**Computed mean nearest-neighbour distance and density of states near the Fermi level of films with (100) faces**

The following table gives the mean nearest-neighbour distance and density of states near the Fermi level for 9 films with (100) faces. These values come from PBEsol calculations carried out in the unnamed code.

```
crystal        crystal structure                    film  mean nearest-neighbour distance (Å)  DOS within 0.2 eV of the Fermi level (states/eV per atom)
La3Sc(100)                  Imm2                   5.4 Å                                 3.30                                                       1.89
Ti2In5(100)               P4/mbm                   5.0 Å                                 2.85                                                       1.43
Sc5GeTe4(100)               I4/m                   4.6 Å                                 2.75                                                       0.81
PdPt4(100)                  C2/m                   8.0 Å                                 2.66                                                       1.71
TaNb4Ru5(100)               C2/m                  19.9 Å                                 2.60                                                       0.66
InAgSe2(100)              P4/nmm                   3.9 Å                                 2.54                                                       0.22
BaZn2P2(100)              I4/mmm                   5.9 Å                                 2.53                                                       0.13
NbPSe(100)                  Immm                   6.9 Å                                 2.44                                                       0.61
RuB2(100)                      –  7 Å, Ru at the surface                                 1.88                                                       0.29
```

Where the mean nearest-neighbour distance is larger, the density of states near the Fermi level is usually higher too. InAgSe2(100) departs from this trend. Its mean nearest-neighbour distance is larger than that of NbPSe(100) (2.54 Å against 2.44 Å), yet its density of states near the Fermi level is lower (0.22 states/eV per atom against 0.61 states/eV per atom). La3Sc(100) has the largest mean nearest-neighbour distance in the table, and RuB2(100) has the smallest mean nearest-neighbour distance.